Table of films with (110) faces with ionisation energy, electron affinity and band gap

The numbers below are calculated, not measured: ionisation energy, electron affinity and band gap for 14 films with (110) faces, obtained with LAK in VASP 6.6.1. The crystal structures were relaxed beforehand with PBEsol, not with the method used for these values.

| crystal | crystal structure | film | ionisation energy (eV) | electron affinity (eV) | band gap (eV) |
|---|---|---|---|---|---|
| PbSnS2(110) | P4/mmm | 5.9 Å | 4.3 | 2.7 | 1.616 |
| LiI(110) | rock salt | 6.3 Å | 5.7 | 2.1 | 3.680 |
| NaC(110) | I4_1/acd | 4.8 Å | 4.9 | 0.8 | 4.127 |
| Na2PS3(110) | C2/m | 5.6 Å | 5.3 | 1.8 | 3.585 |
| BAs(110) | zinc blende | 13.5 Å | 5.4 | 4.6 | 0.750 |
| MgO(110) | rock salt | 13.4 Å | 4.9 | 2.4 | 2.565 |
| In2O3(110) | C2/m | 12.7 Å | 6.3 | 4.7 | 1.553 |
| TiSiO4(110) | Imm2 | 14.6 Å | 6.5 | 5.5 | 0.966 |
| SiSn(110) | zinc blende | 10.6 Å, H-capped | 4.7 | 3.1 | 1.616 |
| LiH(110) | rock salt | 18.3 Å | 4.7 | 0.9 | 3.809 |
| MgV2O6(110) | C2/m | 6.5 Å | 7.9 | 4.9 | 3.004 |
| SiGeO4(110) | C222_1 | 15.0 Å | 8.7 | 3.7 | 5.007 |
| BP(110) | zinc blende | 9.6 Å | 5.9 | 4.9 | 0.959 |
| RbCl(110) | CsCl type | 16.5 Å | 5.9 | 0.7 | 5.169 |

As a rough rule, crystals with a larger band gap here tend to have a smaller electron affinity, though not in every case. Compare SiGeO4(110) with Na2PS3(110). Although SiGeO4(110) has the larger band gap, 5.007 eV against 3.585 eV, its electron affinity of 3.7 eV is larger than that of Na2PS3(110), 1.8 eV. Of all the entries, BAs(110) has the smallest band gap (0.750 eV), while RbCl(110) has the largest (5.169 eV).